# Point defects in crystals that contain selenium, computed distance to the site's neighbours, substitution energy and change in volume per atom

Below are distance to the site's neighbours, substitution energy and change in volume per atom of 10 point defects in crystals that contain selenium. The values come from PET-MAD-S 1.6+D3(BJ) calculations run in UPET 0.3.1.

```
crystal     crystal structure                                                              defect  mean distance to neighbours (Å)  substitution energy (eV)  change in volume (%)
SnSe2               CdI2 type                                           I-doped, cell of 27 atoms                             3.04                    −0.304                  3.15
Mg3Zn3SeS5               P3m1                                          Hg-doped, cell of 36 atoms                             2.60                     1.536                  1.57
Bi4Se3                   R-3m                                          Te-doped, cell of 28 atoms                             3.05                     0.211                  0.98
Mo4Se5S3                 P3m1                                          As-doped, cell of 36 atoms                             2.56                     1.451                  0.32
WSe2                 P6_3/mmc                                          Sn-doped, cell of 24 atoms                             2.88                     2.651                  0.32
Zr2HfSe4S2               P3m1                                          As-doped, cell of 36 atoms                             2.65                     2.178                 −0.94
Zr2HfSe6                 C2/m                                          Ta-doped, cell of 36 atoms                             2.59                     1.956                 −0.98
Ga2TeSe                   R3m  As-doped, −1% biaxial strain in the (0001) plane, cell of 28 atoms                             2.40                     0.476                 −1.21
In4TeSe2S                P3m1                                          Zn-doped, cell of 32 atoms                             2.53                     0.470                 −1.41
Cd2SeS                   P3m1                                          Zn-doped, cell of 32 atoms                             2.43                    −0.274                 −1.50
```

Sorting by substitution energy gives no recognisable pattern in distance to the site's neighbours. Sn-doped WSe2 has the highest substitution energy, 2.651 eV. I-doped SnSe2 has the lowest, −0.304 eV. Neutral defects only. Each energy assumes atoms are exchanged with the pure elements.